Calculated maximum zone-centre phonon frequency without LO shift and lattice parameter a for crystals of space group Fm-3m that contain oxygen

Here you find 12 crystals of space group Fm-3m that contain oxygen, each with its maximum zone-centre phonon frequency without LO shift and lattice parameter a. These numbers come from r2SCAN calculations run in the unnamed plane-wave code.

```
crystal    max. phonon at Γ, no LO shift (cm⁻¹)    a (Å)
Zr3PbO4F6                                 663.8  10.9464
Sr6HfO8                                   581.6  10.1325
Zn6SnO8                                   608.1   8.6113
Ba2LuSbO6                                 757.3   8.3646
BaCaZr2O6                                 843.6   8.3214
Ba2ZrTiO6                                 779.7   8.1905
Sr2NbInO6                                 858.8   8.1745
Ba2TiSnO6                                 755.0   8.1237
Sr2TaAlO6                                 868.3   7.7869
Ba2TiSiO6                                 713.4   7.7706
Ca2TaAlO6                                 926.0   7.6686
Mg2TaAlO6                                 978.9   7.5673
```

The maximum zone-centre phonon frequency without LO shift and the lattice parameter a tend to move in opposite directions: where the maximum zone-centre phonon frequency without LO shift is higher, the lattice parameter a is usually smaller. This does not hold for BaCaZr2O6 and Ba2TiSiO6. The maximum zone-centre phonon frequency without LO shift of BaCaZr2O6 is higher (843.6 cm⁻¹ against 713.4 cm⁻¹), but its lattice parameter a of 8.3214 Å is larger than the 7.7706 Å of Ba2TiSiO6. Likewise, Ba2ZrTiO6 does not follow the tendency when set beside Ba2TiSnO6. Its maximum zone-centre phonon frequency without LO shift (779.7 cm⁻¹) is higher than that of Ba2TiSnO6 (755.0 cm⁻¹), while its lattice parameter a (8.1905 Å) is larger than that of Ba2TiSnO6 (8.1237 Å). The series Mg2TaAlO6 7.5673 Å, Ca2TaAlO6 7.6686 Å, Sr2TaAlO6 7.7869 Å shows a steady rise in the lattice parameter a as the element moves down the group.